Crystals that contain tellurium: formation energy, density and effective electron mass

Take 10 crystals that contain tellurium. Their formation energy, density and effective electron mass were worked out with LDA in SIESTA, and that is what the table shows.

| crystal | structure | formation energy (eV/atom) | density (g/cm³) | electron mass (mₑ) |
|---|---|---|---|---|
| Li5AlTeN2 | P4/mmm | −0.813 | 2.74 | 0.24 |
| Mg3TeSeS | Imm2 | −1.181 | 3.22 | 0.20 |
| Li5InTeN2 | P4/mmm | −0.614 | 3.52 | 0.21 |
| NaLiTe | P4/nmm | −1.046 | 3.74 | 0.42 |
| NaIn2CuTe2Se2 | C2 | −0.424 | 5.20 | 0.06 |
| Zn4TeSe2S | Cm | −0.548 | 5.31 | 0.10 |
| Zn4Te2SeS | P3m1 | −0.395 | 5.38 | 0.11 |
| Zn2TeSe | P3m1 | −0.359 | 5.58 | 0.08 |
| Zn2Cd2TeSe3 | R3m | −0.450 | 5.66 | 0.06 |
| GeTe | R3m | −0.101 | 6.28 | 0.10 |

Of the crystals here, 3 contain lithium. Their mean effective electron mass is 0.29 mₑ, against 0.10 mₑ for the others. On the whole, the larger the effective electron mass, the lower the density, as a rule rather than without fail. An exception is GeTe: its effective electron mass is larger than that of NaIn2CuTe2Se2 (0.10 mₑ against 0.06 mₑ), yet its density is higher (6.28 g/cm³ against 5.20 g/cm³). We see the same kind of exception again with NaLiTe and Mg3TeSeS. Here NaLiTe has the larger effective electron mass, 0.42 mₑ against 0.20 mₑ for Mg3TeSeS, so you might expect its density to follow, but the density of NaLiTe is higher, at 3.74 g/cm³ compared with 3.22 g/cm³.